Calculated densities of states near the Fermi level of 16 crystals that contain carbon. Method PBEsol, program GPAW. Unlike the other columns, mean atomic mass follows directly from the formula.

```
crystal   structure  mean atomic mass (u)  DOS within 0.2 eV of the Fermi level (states/eV per atom)
GePbCO          R3m                    77                                                       0.08
In2CO         P-6m2                    64                                                       0.13
Ge3C         P2_1/m                    57                                                       0.18
InTl3C3       P-6m2                   109                                                       0.20
KC8          P6/mmm                    15                                                       0.22
Si5C3          Pmm2                    22                                                       0.26
HgSnB2C      Pmn2_1                    71                                                       0.27
HfTaNbC3       I4mm                    81                                                       0.31
TaWMo2C4       P3m1                    76                                                       0.34
Ge2C           Imma                    52                                                       0.36
ScTiC2         R-3m                    29                                                       0.43
Mo3P2C          R32                    60                                                       0.46
TaCrAlC       P-3m1                    68                                                       0.48
CdSiCO         P3m1                    42                                                       0.62
Fe2C           Pnnm                    41                                                       0.81
Zr2WC      P6_3/mmc                    95                                                       0.89
```

Between density of states near the Fermi level and mean atomic mass there is no clear trend in these data. Density of states near the Fermi level ranges from 0.08 states/eV per atom for GePbCO to 0.89 states/eV per atom for Zr2WC.